Minimum direct gaps of crystals that contain calcium

For 6 crystals that contain calcium, we compute the minimum direct gaps with LDA+U, using Quantum ESPRESSO, and collect the results in the table below. We first relax all structures with r2SCAN and then carry out the calculations on them. The mean atomic mass does not come from the calculations. It follows directly from the chemical formula.

| crystal | structure | mean atomic mass (u) | minimum direct gap (eV) |
|---|---|---|---|
| SrCaZrTiO6 | F-43m | 36 | 2.6 |
| SrCaHf2O6 | Fm-3m | 58 | 3.7 |
| CaZrTiPbO6 | F-43m | 48 | 2.7 |
| SrCaTi2O6 | Fm-3m | 32 | 2.1 |
| BaCaTi2O6 | Amm2 | 37 | 2.7 |
| Cs2CaV4O12 | P4/mmm | 37 | 2.5 |

As a rule, the table shows a higher mean atomic mass for crystals whose minimum direct gap is larger. The trend breaks for SrCaZrTiO6 and Cs2CaV4O12. Although the minimum direct gap of SrCaZrTiO6 is larger (2.6 eV, compared with 2.5 eV for Cs2CaV4O12), the mean atomic mass of SrCaZrTiO6 is lower (36 u, compared with 37 u). The minimum direct gap ranges from 2.1 eV for SrCaTi2O6 up to 3.7 eV for SrCaHf2O6.